# Calculated mean nearest-neighbour distance, band gap, effective electron mass and formation energy of crystals of space group P-1

The table lists mean nearest-neighbour distance, band gap, effective electron mass and formation energy for 13 crystals of space group P-1. All values were calculated with rev-vdW-DF2 in VASP 6.6.1.

| crystal | mean nearest-neighbour distance (Å) | band gap (eV) | electron mass (mₑ) | formation energy (eV/atom) |
|---|---|---|---|---|
| P3H5O10 | 1.2531 | 5.406 | 0.54 | -1.69 |
| AsP2H5O10 | 1.2624 | 3.878 | 1.00 | -1.56 |
| As3H5O10 | 1.3243 | 3.068 | 0.53 | -1.15 |
| PbC2O4 | 1.4398 | 2.685 | 1.81 | -1.32 |
| Cd3Br4Cl2 | 2.7239 | 2.644 | 0.29 | -1.13 |
| SnPb5O8 | 2.1528 | 2.342 | 1.17 | -1.30 |
| Ga2Ge4O11 | 1.7647 | 1.746 | 0.37 | -1.77 |
| Sn3SeO6 | 1.9381 | 1.543 | 0.67 | -1.17 |
| In2Ge4O11 | 1.7985 | 0.858 | 0.31 | -1.59 |
| CuGeH12N2O6 | 1.0955 | 0.646 | 2.92 | -0.88 |
| CuPbH12N2O6 | 1.1110 | 0.634 | 0.80 | -0.76 |
| Bi4Sb2Te3Se4S2 | 2.8357 | 0.551 | 0.13 | -0.28 |
| Sb6Te3Se4S2 | 2.8175 | 0.394 | 0.13 | -0.20 |

Most pairs of crystals follow one pattern. The one with the larger band gap has the lower formation energy. This does not hold for As3H5O10 and In2Ge4O11. As3H5O10 has the larger band gap of the two, 3.068 eV against 0.858 eV. Its formation energy of -1.15 eV/atom is higher than the -1.59 eV/atom of In2Ge4O11. Of these crystals, P3H5O10 has the largest band gap, at 5.406 eV. Sb6Te3Se4S2 has the smallest band gap, at 0.394 eV. Crystals that contain selenium, 3 of them, have a mean band gap of 0.829 eV. The remaining ones have a mean of 2.391 eV.